Below are 11 crystals that contain boron with their density, density of states near the Fermi level and volume per atom, calculated with r2SCAN using the unnamed plane-wave code. Unlike the other columns, the mean atomic mass needs no calculation. The formula gives it.

```
crystal  structure  density (g/cm³)  DOS within 0.2 eV of the Fermi level (states/eV per atom)  mean atomic mass (u)  volume per atom (Å³)
CoW2B2        Immm             14.7                                                       0.46                 89.65                 10.16
TaB           Cmcm             14.2                                                       0.20                 95.88                 11.23
RuOsB4        Pmm2             10.2                                                       0.19                 55.76                  9.06
HfVB2       P4/mmm              8.8                                                       0.36                 62.76                 11.89
GaB2Sb3       P3m1              5.9                                                       0.06                 76.10                 21.42
Sc3PbB       Pm-3m              5.7                                                       0.21                 70.58                 20.38
InBAs2         R3m              5.5                                                       0.05                 68.87                 20.79
Ti4BN3       Pm-3m              5.1                                                       0.34                 30.54                  9.86
LaBC          I4mm              4.7                                                       0.41                 53.91                 19.02
Al2CoB6       R-3m              4.0                                                       0.20                 19.75                  8.24
BSbP2         P3m1              4.0                                                       0.20                 48.63                 20.33
```

There is a clear tendency here. Where the density is higher, the mean atomic mass is usually higher too. RuOsB4 and Sc3PbB run the other way. The density of RuOsB4, at 10.2 g/cm³, is higher than the 5.7 g/cm³ of Sc3PbB, yet the mean atomic mass of RuOsB4 is lower, at 55.76 u against 70.58 u. More room per atom makes Sc3PbB the less dense crystal, even though its atoms are heavier than those of RuOsB4. Each takes up 20.38 Å³, compared with 9.06 Å³ in RuOsB4.